For 17 films that contain antimony, the ionisation energy, band gap and surface energy were calculated with r2SCAN using VASP 6.6.1, and the results are collected in the table below.

```json
[
  {"crystal": "BSbO4(110)", "crystal structure": "I4_1/amd", "film": "4.4 Å", "ionisation energy (eV)": 8.4, "band gap (eV)": 2.0, "surface energy (J/m²)": 1.363},
  {"crystal": "NaSbO3(11-20)", "crystal structure": "R-3", "film": "5.3 Å", "ionisation energy (eV)": 7.0, "band gap (eV)": 2.9, "surface energy (J/m²)": 1.096},
  {"crystal": "Al4GaSb2As3(11-20)", "crystal structure": "R3m", "film": "4.2 Å", "ionisation energy (eV)": 5.6, "band gap (eV)": 2.0, "surface energy (J/m²)": 0.546},
  {"crystal": "Al2GaInSb2P2(010)", "crystal structure": "Cm", "film": "4.1 Å", "ionisation energy (eV)": 5.5, "band gap (eV)": 1.9, "surface energy (J/m²)": 0.421},
  {"crystal": "InB3Sb2P2(11-20)", "crystal structure": "R3m", "film": "3.7 Å", "ionisation energy (eV)": 5.2, "band gap (eV)": 1.2, "surface energy (J/m²)": 0.522},
  {"crystal": "InCdSbS(11-20)", "crystal structure": "R3m", "film": "11.0 Å", "ionisation energy (eV)": 5.1, "band gap (eV)": 1.2, "surface energy (J/m²)": 0.320},
  {"crystal": "AlGa2InSb4(11-20)", "crystal structure": "R3m", "film": "4.4 Å", "ionisation energy (eV)": 5.1, "band gap (eV)": 1.4, "surface energy (J/m²)": 0.436},
  {"crystal": "In3SbAsP(010)", "crystal structure": "Cm", "film": "8.7 Å", "ionisation energy (eV)": 5.1, "band gap (eV)": 1.3, "surface energy (J/m²)": 0.524},
  {"crystal": "CuSbS2(100)", "crystal structure": "Pnma", "film": "9.0 Å", "ionisation energy (eV)": 5.1, "band gap (eV)": 0.4, "surface energy (J/m²)": 0.460},
  {"crystal": "AlGa4Sb2As3(11-20)", "crystal structure": "R3m", "film": "8.3 Å", "ionisation energy (eV)": 5.1, "band gap (eV)": 1.1, "surface energy (J/m²)": 0.576},
  {"crystal": "Ga3Sb2P(010)", "crystal structure": "Imm2", "film": "6.2 Å", "ionisation energy (eV)": 5.1, "band gap (eV)": 0.3, "surface energy (J/m²)": 0.633},
  {"crystal": "PtSbAs(001)", "crystal structure": "P2_13", "film": "6.2 Å", "ionisation energy (eV)": 5.0, "band gap (eV)": 0.4, "surface energy (J/m²)": 0.890},
  {"crystal": "Al5GaSb6(010)", "crystal structure": "Cm", "film": "19.8 Å", "ionisation energy (eV)": 5.0, "band gap (eV)": 0.9, "surface energy (J/m²)": 0.673},
  {"crystal": "AlGa2Sb3(100)", "crystal structure": "Imm2", "film": "6.5 Å", "ionisation energy (eV)": 4.9, "band gap (eV)": 0.3, "surface energy (J/m²)": 0.622},
  {"crystal": "Al2Ga3Sb4As(100)", "crystal structure": "Imm2", "film": "8.6 Å", "ionisation energy (eV)": 4.9, "band gap (eV)": 0.8, "surface energy (J/m²)": 0.602},
  {"crystal": "AlGa4Sb5(100)", "crystal structure": "Imm2", "film": "6.5 Å", "ionisation energy (eV)": 4.9, "band gap (eV)": 0.3, "surface energy (J/m²)": 0.615},
  {"crystal": "AlIn2Sb3(100)", "crystal structure": "I-4m2", "film": "9.1 Å", "ionisation energy (eV)": 4.9, "band gap (eV)": 1.0, "surface energy (J/m²)": 0.501}
]
```

There is no evident trend linking the band gap to the surface energy across these entries.